**Crystals that contain mercury and their calculated formation energy, density and volume per atom**

Listed below are 10 crystals that contain mercury together with their formation energy, density and volume per atom. These quantities were computed at the r2SCAN level, and the unnamed code was used for all calculations.

| crystal | formation energy (eV/atom) | density (g/cm³) | volume per atom (Å³) |
|---|---|---|---|
| Zn2CdHgS4 (R3m) | -0.7246 | 5.275 | 22.509 |
| ZnCd3HgSe5 (Cm) | -0.6664 | 5.996 | 27.639 |
| Zn4HgTe2Se3 (R3m) | -0.5973 | 6.046 | 26.208 |
| Na4HgP2 (R-3m) | -0.4717 | 3.222 | 26.101 |
| Ag2HgGeSe4 (I-42m) | -0.2480 | 6.280 | 26.601 |
| Hg3SeS2 (Imm2) | -0.2344 | 7.589 | 27.164 |
| Hg4SeS3 (Pmm2) | -0.2314 | 7.548 | 26.882 |
| Cu2HgSnTe4 (I-42m) | -0.1905 | 6.561 | 30.270 |
| NiCu2Hg (P4/mmm) | 0.1345 | 12.034 | 13.329 |
| Hg3P2 (Ia-3) | 0.2040 | 8.931 | 24.681 |

On the whole, crystals with a higher density are found to have a higher formation energy. An exception is found for ZnCd3HgSe5 and Na4HgP2. The density of ZnCd3HgSe5 is higher (5.996 g/cm³ against 3.222 g/cm³), yet its formation energy is lower (-0.6664 eV/atom against -0.4717 eV/atom). The highest formation energy in the table is found for Hg3P2 (0.2040 eV/atom), and the lowest for Zn2CdHgS4 (-0.7246 eV/atom). Averaged over the 3 crystals that contain zinc, the formation energy is -0.6628 eV/atom. For the rest of the table, the average is -0.1482 eV/atom.